The table lists the effective electron mass and band gap of 6 sheets that contain gallium, calculated with PBE+D3(BJ) in VASP. The geometries were taken from earlier relaxations with PBE.

| crystal | electron mass (mₑ) | band gap (eV) |
|---|---|---|
| Al5Ga2InSe8 | 0.536 | 2.048 |
| Al3GaSe4 | 0.483 | 2.006 |
| AlGaIn2Se4 | 0.194 | 1.591 |
| GaIn3Se4 | 0.173 | 1.418 |
| Al2GaInSe4 | 0.469 | 2.020 |
| Ga2SeS | 0.192 | 2.014 |

Al5Ga2InSe8 has the largest band gap (2.048 eV) and GaIn3Se4 the smallest (1.418 eV). For most crystals in the table, a larger band gap corresponds to a larger effective electron mass.

This does not hold for Al2GaInSe4 and Al3GaSe4: Al2GaInSe4 has the larger band gap of the two, 2.020 eV compared with 2.006 eV, while its effective electron mass of 0.469 mₑ is smaller than the 0.483 mₑ of Al3GaSe4. Al2GaInSe4 and Ga2SeS differ little in band gap (2.020 eV against 2.014 eV) but clearly in effective electron mass (0.469 mₑ against 0.192 mₑ).